## Computed maximum shift of a host atom and maximum gap near the Fermi level of point defects in crystals that contain nitrogen

We report the maximum shift of a host atom and maximum gap near the Fermi level of 11 point defects in crystals that contain nitrogen. All values were obtained from LDA calculations performed with GPAW.

```
crystal	crystal structure	defect	max. shift of a host atom (Å)	max. gap near the Fermi level (eV)
Si9Ge3N16	P1	Si vacancy (site 8 of 9), cell of 27 atoms	1.09	2.03
Si2Ge3SnN8	Pm	N vacancy (site 5 of 8), cell of 27 atoms	0.07	1.31
Si2GeN4	Pm	N vacancy (site 2 of 8), cell of 27 atoms	0.29	1.59
Al2PN	R3m	P vacancy, cell of 27 atoms	0.36	0.38
Al2GaN3	P-3m1	N vacancy (next to 3 Al and 3 Ga), cell of 23 atoms	0.08	1.41
SiGe5N8	Pm	N vacancy (site 4 of 8), cell of 27 atoms	0.18	0.59
ZnSiN2	P3m1	Zn vacancy, cell of 35 atoms	0.08	1.18
Ge4SN4O	Cm	Ge vacancy (4-fold site), cell of 29 atoms	0.25	2.04
InB2N3	–	N vacancy, sheet, cell of 23 atoms	1.06	1.00
Si5GeN8	Pm	N vacancy (site 2 of 8), cell of 27 atoms	0.44	1.47
Si3Ge3N8	R3	N vacancy (next to 2 Ge and 1 Si), cell of 27 atoms	0.30	1.11
```

The maximum gap near the Fermi level ranges from 0.38 eV for the P vacancy in Al2PN to 2.04 eV for the Ge vacancy in Ge4SN4O. The maximum shift of a host atom and the maximum gap near the Fermi level do not appear to be correlated in any systematic way for these crystals. Separating the 7 crystals that contain germanium from the rest gives mean maximum gap near the Fermi level values of 1.45 eV and 0.99 eV, respectively.